### The formation energy and mean nearest-neighbour distance of crystals that contain indium

Using VASP at the PBEsol level, we have calculated the formation energy and mean nearest-neighbour distance of 11 crystals that contain indium, and the table below sets them side by side. We should add that the mean atomic mass does not come from the calculations, since it is fixed by the chemical formula alone.

| crystal | structure | formation energy (eV/atom) | mean atomic mass (u) | mean nearest-neighbour distance (Å) |
|---|---|---|---|---|
| Al4In2PN5 | P3m1 | -0.72 | 36.5 | 1.9565 |
| InCo3O6 | R3 | -1.20 | 38.8 | 1.8950 |
| In2B2PN3 | P3m1 | -0.03 | 40.5 | 1.7608 |
| Sc2AlIn2N5 | R3m | -0.99 | 41.7 | 2.2142 |
| Al6GaIn | Immm | 0.08 | 43.3 | 2.8967 |
| Y2Sc4AlIn3N10 | C2 | -1.24 | 43.5 | 2.2106 |
| AlGaInSbN2 | Cm | -0.38 | 60.2 | 2.1407 |
| In7P3N4 | R3m | 0.06 | 68.0 | 2.2721 |
| Al2GaInSe6 | P-3m1 | -0.53 | 71.2 | 2.5235 |
| In4Ni3Au | P3m1 | 0.12 | 104.0 | 2.5766 |
| YIn2 | P4/nmm | -0.41 | 106.2 | 3.0604 |

We can see a general tendency here: where the mean atomic mass is higher, the mean nearest-neighbour distance is mostly larger as well. The tendency does not hold for In7P3N4 and Al6GaIn. With a higher mean atomic mass (68.0 u against 43.3 u), In7P3N4 still has a smaller mean nearest-neighbour distance (2.2721 Å against 2.8967 Å).

A further exception appears when we compare In2B2PN3 with Al4In2PN5. Although In2B2PN3 has a higher mean atomic mass than Al4In2PN5, 40.5 u as opposed to 36.5 u, its mean nearest-neighbour distance is smaller, at 1.7608 Å compared with 1.9565 Å. The mean nearest-neighbour distance is largest for YIn2, where it reaches 3.0604 Å, and smallest for In2B2PN3, where it comes to 1.7608 Å.